## Table of maximum zone-centre phonon frequency without LO shift, mean nearest-neighbour distance and bulk modulus for crystals of two elements

I used CP2K with PBE to calculate the maximum zone-centre phonon frequency without LO shift, mean nearest-neighbour distance and bulk modulus of 11 crystals of two elements, and the table lists the results. The mean atomic mass in the table is not a result of the calculations but follows from the chemical formula.

```
crystal    structure  max. phonon at Γ, no LO shift (cm⁻¹)  mean nearest-neighbour distance (Å)  bulk modulus (GPa)  mean atomic mass (u)
WO3        ReO3 type                                 569.0                                1.904              234.80                 57.96
Ge3C           P-6m2                                 758.8                                2.139               75.48                 57.48
CdO      zinc blende                                 312.4                                2.235               91.56                 64.20
ZrN        NiAs type                                 634.2                                2.307              248.58                 52.62
CoSi           P2_13                                 425.4                                2.317              213.60                 43.51
Si7Ge          P-43m                                 495.9                                2.376               84.01                 33.65
TiCo       CsCl type                                 220.0                                2.570               95.22                 53.40
InP         wurtzite                                 315.1                                2.584               59.34                 72.90
TaAs          I4_1md                                 251.0                                2.623              175.26                127.94
Li2Pb    cubic Laves                                 460.3                                3.001               25.34                 73.69
TlCd3           R-3m                                 112.5                                3.187               30.78                135.40
```

Crystals with a larger mean nearest-neighbour distance mostly have a lower maximum zone-centre phonon frequency without LO shift. Si7Ge does not fit this tendency: its mean nearest-neighbour distance is larger than that of CdO (2.376 Å against 2.235 Å), yet its maximum zone-centre phonon frequency without LO shift is higher (495.9 cm⁻¹ against 312.4 cm⁻¹). Of the crystals in the table, TlCd3 has the largest mean nearest-neighbour distance (3.187 Å) and WO3 the smallest (1.904 Å).